## Calculated elastic constant C44, elastic constant C33 and minimum optical phonon frequency for crystals that contain aluminium

The table below lists the elastic constant C44, elastic constant C33 and minimum optical phonon frequency of 15 crystals that contain aluminium, all calculated with PET-OMat-S in UPET 0.3.1.

| crystal | C44 (GPa) | C33 (GPa) | min. optical phonon at Γ (cm⁻¹) |
|---|---|---|---|
| TiAlCN (P4/mmm) | 141.91 | 365 | 178.32 |
| Al2CoCu (I4/mmm) | 108.62 | 180 | 130.53 |
| Al2Ni2CuPt (P4mm) | 110.67 | 195 | 104.98 |
| Al4CoCu2Ir (P4mm) | 101.87 | 202 | 83.76 |
| AlGa4BN6 (P3m1) | 86.43 | 410 | 76.04 |
| Y3Sc2Al2N7 (R3m) | 108.79 | 388 | 73.93 |
| AlGa2P2N (P3m1) | 46.87 | 203 | 73.26 |
| Al7Pb (P4/mmm) | 21.21 | 79 | 64.81 |
| Ti2Al3 (R-3m) | 6.43 | 236 | 47.37 |
| AlW6SiC4 (P-6m2) | 150.07 | 363 | 46.43 |
| AlGa5Sb3As3 (R3) | 24.76 | 113 | 46.19 |
| Al3In2P5 (R3m) | 34.13 | 144 | 43.04 |
| AlAgTe2 (P-4m2) | 21.08 | 59 | 41.87 |
| LaZn2AlAs (P4/nmm) | 27.50 | 107 | 40.87 |
| AlGaIn3Sb5 (R3m) | 17.13 | 78 | 22.26 |

Of all the crystals listed, TiAlCN has the highest minimum optical phonon frequency (178.32 cm⁻¹) and AlGaIn3Sb5 the lowest (22.26 cm⁻¹). There is a general tendency for the minimum optical phonon frequency to be higher where the elastic constant C44 is higher. AlW6SiC4 and Al4CoCu2Ir run against this tendency. Although the elastic constant C44 of AlW6SiC4 is higher, 150.07 GPa as against 101.87 GPa, its minimum optical phonon frequency (46.43 cm⁻¹) is lower than that of Al4CoCu2Ir (83.76 cm⁻¹). For the 3 crystals that contain copper, the mean minimum optical phonon frequency comes to 106.42 cm⁻¹, and for the rest it comes to 62.87 cm⁻¹.